### Table of density of states near the Fermi level and work function, films that contain cobalt

This memo covers 9 films that contain cobalt. For each, density of states near the Fermi level and work function were calculated with PBE, using CP2K. The crystal structures were relaxed beforehand with PBEsol.

```
crystal        crystal structure                    film  DOS within 0.2 eV of the Fermi level (states/eV per atom)  work function (eV)
CoAg2Sn(100)              P4/nmm                   4.1 Å                                                        1.1               4.248
CoSn2(101)                I4/mcm                   8.2 Å                                                        0.7               4.310
CoMo2(101)                I4/mcm                   3.7 Å                                                        1.5               3.636
CoNiSiGe(010)             Pmn2_1                  15.8 Å                                                        0.7               4.781
CoSi2(111)                     –  9 Å, Si at the surface                                                        0.7               5.217
AlCoAg(100)                 I4mm                   8.7 Å                                                        0.9               4.048
CoNiSi(010)                 Pnma                   7.3 Å                                                        1.0               4.853
Al2CoIr(110)                   –  8 Å, Al at the surface                                                        0.6               4.980
ScCo2Si2(100)             I4/mmm                   5.6 Å                                                        0.8               4.463
```

Sorting by density of states near the Fermi level roughly reverses the order by work function. A higher density of states near the Fermi level mostly means a smaller work function. CoNiSi(010) and CoSn2(101) go against this. CoNiSi(010) has the higher density of states near the Fermi level (1.0 states/eV per atom against 0.7 states/eV per atom), yet its work function is larger: 4.853 eV against 4.310 eV. The work function ranges from 3.636 eV for CoMo2(101) to 5.217 eV for CoSi2(111).